# Computed density, Young's modulus, longitudinal speed of sound and transverse speed of sound for elemental crystals

Listed below are the density, Young's modulus, longitudinal speed of sound and transverse speed of sound of 15 elemental crystals. All values are calculated, with LDA as the method and the unnamed code as the program.

| crystal | density (g/cm³) | Young's modulus (GPa) | longitudinal speed of sound (km/s) | transverse speed of sound (km/s) |
|---|---|---|---|---|
| Au (fcc) | 19.7 | 70.1 | 3.4 | 1.111 |
| Pt (fcc) | 22.0 | 190.2 | 4.3 | 1.761 |
| Se (P3_121) | 5.7 | 60.8 | 3.5 | 2.079 |
| Se (P3_221) | 5.7 | 61.1 | 3.5 | 2.086 |
| S (P3_221) | 2.5 | 29.1 | 3.9 | 2.118 |
| Pd (fcc) | 12.5 | 158.6 | 4.9 | 2.143 |
| Cu (fcc) | 9.7 | 172.7 | 5.3 | 2.576 |
| Al (hcp) | 2.8 | 60.2 | 6.3 | 2.790 |
| Al (P6_3/mmc) | 2.8 | 81.5 | 6.6 | 3.286 |
| Ir (fcc) | 23.1 | 626.4 | 5.7 | 3.304 |
| Al (fcc) | 2.8 | 92.9 | 6.8 | 3.535 |
| Rh (fcc) | 12.9 | 463.4 | 6.6 | 3.776 |
| Ru (fcc) | 12.8 | 543.5 | 7.1 | 4.128 |
| Fe (fcc) | 9.7 | 509.8 | 8.0 | 4.588 |
| Si (diamond) | 2.4 | 155.7 | 8.7 | 5.168 |

Where the Young's modulus is higher, the density is usually higher too. The comparison of Si with Se (P3_121) runs against this tendency. Although the Young's modulus of Si is higher, at 155.7 GPa compared with 60.8 GPa, its density of 2.4 g/cm³ is lower than the 5.7 g/cm³ of Se (P3_121).